We calculate the minimum direct gaps of 15 crystals of space group P2/m that contain nitrogen with r2SCAN, running VASP, and collect the results in this table. A prior relaxation with PBEsol provides the crystal structures for these calculations. The calculations do not produce the mean atomic mass. We compute it from the formula.

| crystal | minimum direct gap (eV) | mean atomic mass (u) |
|---|---|---|
| Li4ScNbN4 | 1.2 | 22.16 |
| ScAlN2 | 1.1 | 24.99 |
| Li4YNbN4 | 1.2 | 26.56 |
| Al5InN6 | 4.4 | 27.81 |
| YScAl2N4 | 1.1 | 30.48 |
| Li4LaNbN4 | 1.2 | 31.56 |
| YSc7N8 | 0.3 | 32.23 |
| YSc2AlN4 | 0.7 | 32.73 |
| ScGaN2 | 1.6 | 35.67 |
| Al2GaInN4 | 2.2 | 36.82 |
| Y4Sc3GaN8 | 0.6 | 42.02 |
| YSc2InN4 | 1.2 | 43.71 |
| Y4Sc3InN8 | 0.8 | 44.84 |
| Y6ScGaN8 | 0.7 | 47.51 |
| Y2ScInN4 | 1.2 | 49.20 |

YSc7N8 shows the smallest minimum direct gap (0.3 eV), while Al5InN6 shows the largest (4.4 eV). Across these crystals, the mean atomic mass and the minimum direct gap do not relate in any obvious pattern. Averaged over the 11 crystals that contain scandium, the minimum direct gap comes to 1.0 eV. The other crystals give a mean of 2.2 eV. These calculations do not show whether all of these crystals can be made, and some exist only on paper.